We calculate the minimum direct gaps of 6 crystals that contain arsenic with LDA, running GPAW with local orbitals, and collect the results in this table. Before these calculations, we relax all crystal structures with PBE+D3(BJ). The mean atomic mass column needs only the formula of each crystal, not a calculation.

```
crystal          minimum direct gap (eV)  mean atomic mass (u)
NbAsO4 (Pmn2_1)                    2.460                    39
BiAsN2F2 (C2/c)                    2.054                    58
As2S3 (P-1)                        1.669                    49
As2Se3 (C2/m)                      0.587                    77
BiAsTeSe2 (R3m)                    0.375                   114
As2Se3 (P2_1/c)                    1.060                    77
```

NbAsO4 has the largest minimum direct gap in the table, at 2.460 eV, and BiAsTeSe2 has the smallest, at 0.375 eV. The data show a tendency for the mean atomic mass to fall as the minimum direct gap rises, so crystals with a larger minimum direct gap mostly show a lower mean atomic mass.

BiAsN2F2 and As2S3 run against this tendency: BiAsN2F2 has the larger minimum direct gap (2.054 eV against 1.669 eV), yet its mean atomic mass is higher (58 u against 49 u). The 3 crystals that contain selenium have a mean minimum direct gap of 0.674 eV. The others average 2.061 eV.